We ran PBEsol calculations in VASP for 10 films with (001) faces. The table shows the resulting density of states near the Fermi level, mean nearest-neighbour distance and work function.

| crystal | crystal structure | film | DOS within 0.2 eV of the Fermi level (states/eV per atom) | mean nearest-neighbour distance (Å) | work function (eV) |
|---|---|---|---|---|---|
| Ni2SiGe(001) | P2_1 | 13.8 Å | 0.4 | 2.31 | 4.594 |
| NbPS(001) | Immm | 11.9 Å | 0.3 | 2.44 | 5.082 |
| Si(001) | I4_1/amd | 22.4 Å | 0.4 | 2.44 | 4.437 |
| Al9Rh2(001) | P2_1/c | 4.3 Å | 0.5 | 2.44 | 4.455 |
| ScS(001) | – | 8 Å, Sc at the surface | 0.5 | 2.49 | 2.869 |
| GaP(001) | rock salt | 12.7 Å | 0.6 | 2.50 | 4.797 |
| LaSi(001) | Pnma | 6.0 Å | 0.8 | 2.70 | 2.959 |
| ScBi(001) | rock salt | 11.9 Å | 0.2 | 2.93 | 4.239 |
| LaTe(001) | rock salt | 16.0 Å | 0.6 | 3.14 | 2.909 |
| Y(001) | fcc | 12.4 Å | 2.0 | 3.43 | 2.759 |

The work function spans from 2.759 eV for Y(001) to 5.082 eV for NbPS(001). As a rule, a larger mean nearest-neighbour distance comes with a smaller work function. There may be exceptions. The trend is not strict. For GaP(001) the mean nearest-neighbour distance is 2.50 Å, for Si(001) it is 2.44 Å. So GaP(001) has the larger mean nearest-neighbour distance. But the work function of GaP(001) (4.797 eV) is larger than that of Si(001) (4.437 eV). ScS(001) and GaP(001) have almost the same mean nearest-neighbour distance, 2.49 Å and 2.50 Å. Their work function differs clearly: 2.869 eV for ScS(001), 4.797 eV for GaP(001).